The 14 crystals of four elements in this table are compared by elastic constant C13, bulk modulus and maximum zone-centre phonon frequency without LO shift. The calculations used SevenNet-l3i5 and were run in SevenNet 0.13.0.

```
crystal,C13 (GPa),bulk modulus (GPa),"max. phonon at Γ, no LO shift (cm⁻¹)"
TaVWC3 (P3m1),242,300.30,670
VCo2MoSi2 (P-4m2),160,192.10,396
TiSiPb2O6 (P4/mmm),143,195.84,715
NaTi2BiO6 (P4/mmm),131,180.98,769
TiMnPb2O6 (P4/mmm),105,154.52,647
SrTaNO2 (P4mm),95,134.26,698
La2LuScO6 (P-6m2),91,129.80,594
Zr3Hf3AlGe (R-3),90,107.58,254
Al4GaBi3O12 (R3),63,145.28,729
Ni3SnPbS2 (R-3m),50,58.76,370
Zn2SnTeSe2 (P-3m1),43,54.08,133
AlInCu2Te4 (I-4),38,46.09,280
AlGaInP3 (P3m1),33,63.86,394
Ba2Sr2P2O (I4/mmm),19,45.31,325
```

TaVWC3 has the highest elastic constant C13 in the table (242 GPa). The lowest elastic constant C13 is found for Ba2Sr2P2O (19 GPa). Sorted by elastic constant C13, the crystals fall roughly into the same order by bulk modulus. A higher elastic constant C13 usually comes with a higher bulk modulus. La2LuScO6 and Al4GaBi3O12 run against this tendency. Although the elastic constant C13 of La2LuScO6 is higher, 91 GPa as against 63 GPa, its bulk modulus (129.80 GPa) is lower than that of Al4GaBi3O12 (145.28 GPa). A further case is given by Zn2SnTeSe2, whose elastic constant C13 is 43 GPa and thus higher than that of AlGaInP3 (33 GPa). Its bulk modulus, however, is lower: 54.08 GPa for Zn2SnTeSe2 against 63.86 GPa for AlGaInP3.

Calculations of this kind do not show whether all of these crystals can be made. Some of them exist only on paper.